Below are 11 crystals that contain selenium. Their band gaps come from PBE+D3(BJ) calculations carried out in SIESTA. Only the mean atomic mass is taken from the formula. The other values are calculated.

```
crystal	structure	mean atomic mass (u)	band gap (eV)
SiSe2	Ibam	62	1.629
AlGa3Se4	P3m1	69	1.223
MgZnCd2Se4	Amm2	79	1.175
Ga6TeSe3S2	P321	71	1.096
ZnIn2Se4	I-4	87	0.975
Ga4TeSe3	P3m1	80	0.555
InSe	P-6m2	97	0.347
Zn3Hg3Te2Se3S	P31m	110	0.173
TeSe	P2	103	0.000
Hg8Te6SeS	Amm2	155	0.000
ZnHgTeSe	R3m	118	0.000
```

Comparing any two crystals, the one with the higher mean atomic mass usually has the smaller band gap. The tendency does not hold for MgZnCd2Se4 and Ga6TeSe3S2. Although MgZnCd2Se4 has the higher mean atomic mass, 79 u compared with 71 u, its band gap of 1.175 eV is larger than the 1.096 eV of Ga6TeSe3S2. Averaged over the 3 crystals that contain mercury, the band gap is 0.058 eV. For the remaining crystals the mean is 0.875 eV.